The table below lists the volume per atom and density of 9 crystals with the bcc structure, all of which were calculated with PBE+D4 in VASP 6.6.1.

| crystal | volume per atom (Å³) | density (g/cm³) |
|---|---|---|
| Li | 20.0 | 0.6 |
| Mg | 22.3 | 1.8 |
| S | 15.1 | 3.5 |
| Sn | 26.2 | 7.5 |
| Sb | 26.2 | 7.7 |
| Mo | 15.5 | 10.3 |
| Pb | 30.1 | 11.4 |
| Ta | 18.1 | 16.6 |
| Au | 17.4 | 18.8 |

The volume per atom ranges from 15.1 Å³ for S, which has the smallest volume per atom, up to 30.1 Å³ for Pb, which has the largest volume per atom. The density does not follow the volume per atom in any obvious pattern across this set of crystals. The density of a crystal is its mean atomic mass divided by its volume per atom. With the mass in u and the volume in Å³, multiplying the result by 1.6605 gives the density in g/cm³.